Computed density, formation energy and volume per atom across crystals of space group Amm2

Using UPET with PET-OMAD-S, we calculated the density, formation energy and volume per atom of 7 crystals of space group Amm2. The results are tabulated here. No calculation enters the mean atomic mass, which is fixed by the formula.

| crystal | density (g/cm³) | formation energy (eV/atom) | volume per atom (Å³) | mean atomic mass (u) |
|---|---|---|---|---|
| GePb4C3 | 9.09 | 1.315 | 21.4 | 117.18 |
| Au4SiPbP4 | 9.62 | −0.021 | 19.8 | 114.71 |
| Hf2Ru3MoSi3 | 10.51 | −0.791 | 14.8 | 93.38 |
| CuBiS2 | 7.17 | −0.168 | 19.5 | 84.16 |
| Sc2Zn2CdPd | 7.01 | −0.478 | 17.4 | 73.25 |
| HfVSi4 | 6.61 | −0.522 | 14.3 | 56.96 |
| Nb3CN2 | 7.67 | −0.941 | 11.5 | 53.12 |

Where the formation energy is higher, the volume per atom is usually larger too. An exception is HfVSi4, whose formation energy of −0.522 eV/atom exceeds that of Hf2Ru3MoSi3 (−0.791 eV/atom), yet whose volume per atom (14.3 Å³) is smaller than that of Hf2Ru3MoSi3 (14.8 Å³). The largest volume per atom in the table belongs to GePb4C3 (21.4 Å³), the smallest to Nb3CN2 (11.5 Å³).